## Maximum atomic spin moments for a set of crystals of two elements

This table lists the maximum atomic spin moments of 14 crystals of two elements, which I calculated with PBEsol in Quantum ESPRESSO 7.5. The geometries were relaxed with PBE in a separate step before I ran these calculations. Unlike the other columns, the mean atomic mass needs no calculation beyond the formula.

```
crystal             max. spin moment of an atom (μB)  mean atomic mass (u)
Fe4Ni (I4/mmm)                                  2.76                    56
FePb (P2_13)                                    2.70                   132
Mn5Si3 (P6_3/mcm)                               2.66                    45
CrAs (Pnma)                                     2.35                    63
MnFe2 (Fmmm)                                    2.26                    56
CrN (I4/mmm)                                    2.01                    33
CoCu3 (Cu3Au type)                              1.48                    62
FeGe (P2_13)                                    1.19                    64
TiCd2 (P6_3/mmc)                                1.18                    91
NiPt3 (Cu3Au type)                              0.90                   161
NiPd (R-3m)                                     0.86                    83
NiCu (P-3m1)                                    0.52                    61
Cu3O4 (Fd-3m)                                   0.48                    36
V3Ga (Pm-3n)                                    0.00                    56
```

I could not find a clear link between the mean atomic mass and the maximum atomic spin moment in these data. CrAs and FeGe have nearly the same mean atomic mass (63 u and 64 u), but clearly different maximum atomic spin moment: 2.35 μB against 1.19 μB. The maximum atomic spin moment ranges from 0.00 μB for V3Ga up to 2.76 μB for Fe4Ni.